### Maximum shift of a host atom and outward shift of the neighbours in a set of point defects in crystals that contain cobalt

Using UPET with PET-OMat-S, we calculated the maximum shift of a host atom and outward shift of the neighbours for 16 point defects in crystals that contain cobalt. The table shows what came out.

\begin{tabular}{lrrrr}
\hline
crystal & crystal structure & defect & max. shift of a host atom (Å) & mean outward shift of neighbours (Å) \\
\hline
V2CoNiSi2 & P-4m2 & Co vacancy, cell of 23 atoms & 0.238 & -0.11 \\
Al3CoNi2 & Cmmm & Ni vacancy, cell of 23 atoms & 0.083 & -0.07 \\
Al5Co2Cu2Pt & P4mm & Al vacancy (site 1 of 5), cell of 39 atoms & 0.185 & -0.06 \\
YIn5Co & P4/mmm & Co vacancy, cell of 27 atoms & 0.023 & -0.02 \\
TaCo4Ir & F-43m & Ta vacancy, cell of 23 atoms & 0.054 & -0.02 \\
Al4CoNiPt2 & Amm2 & Co-on-Al antisite (site 1 of 2), +1.5\% biaxial strain in the (001) plane, cell of 32 atoms & 0.093 & -0.01 \\
Ta4Co2N & Fd-3m & Co vacancy, cell of 27 atoms & 0.194 & -0.01 \\
GaFe3Co4 & P4/mmm & Ga-on-Fe antisite (site 3 of 3), cell of 32 atoms & 0.030 & 0.02 \\
LiScCoH5 & P4/nmm & H vacancy (3-fold site), cell of 31 atoms & 2.117 & 0.05 \\
KIn9Co2 & P6/mmm & In vacancy (2-fold site), cell of 23 atoms & 0.168 & 0.05 \\
TaCo6W & P4/mmm & W-on-Co antisite (next to 8 Co and 4 W), −3.6\% biaxial strain in the (001) plane, cell of 32 atoms & 0.077 & 0.06 \\
CoPd & R-3m & Pd-on-Co antisite, cell of 32 atoms & 0.061 & 0.06 \\
LiCoF4 & P2\_1/c & Li vacancy, cell of 35 atoms & 0.163 & 0.11 \\
Hf2CoCu & P4/mmm & Hf-on-Co antisite, cell of 32 atoms & 0.114 & 0.11 \\
Zr4Co4BiSb3 & P-43m & Zr-on-Co antisite, cell of 24 atoms & 0.219 & 0.14 \\
Co2NiSi6 & Immm & Si-on-Co antisite, cell of 36 atoms & 0.159 & 0.14 \\
\hline
\end{tabular}

For these crystals, the maximum shift of a host atom and the outward shift of the neighbours seem to vary independently of each other.